## Computed density of states near the Fermi level and Fermi velocity for a set of elemental crystals

The table lists the density of states near the Fermi level and Fermi velocity of 17 elemental crystals, calculated with WC+SOC in FLEUR MaX-R8.1. All structures used here had previously been relaxed with PBEsol.

```
crystal,structure,DOS within 0.2 eV of the Fermi level (states/eV per atom),mean Fermi velocity (×10⁵ m/s)
Pd,P6_3/mmc,2.1,2.4
Pt,hcp,1.6,3.6
Tc,hcp,1.0,5.1
Nb,bcc,1.5,5.7
Ta,bcc,1.4,5.9
Ru,hcp,0.8,6.5
P,R-3m,0.2,6.5
Ru,fcc,1.0,6.9
Os,hcp,0.6,7.6
Mo,bcc,0.6,8.0
Ge,P6_3/mmc,0.4,12.4
Au,fcc,0.3,12.8
Ag,hcp,0.3,13.0
In,P6_3/mmc,0.4,13.0
Al,P6_3/mmc,0.4,13.1
Au,I4/mmm,0.3,13.1
Sb,Pm-3m,0.5,15.5
```

The density of states near the Fermi level is highest for Pd, at 2.1 states/eV per atom, and lowest for P, at 0.2 states/eV per atom. On the whole, the Fermi velocity tends to be lower where the density of states near the Fermi level is higher. Sb does not follow this pattern: its density of states near the Fermi level is higher than that of P (0.5 states/eV per atom against 0.2 states/eV per atom), yet its Fermi velocity is higher (15.5 ×10⁵ m/s against 6.5 ×10⁵ m/s).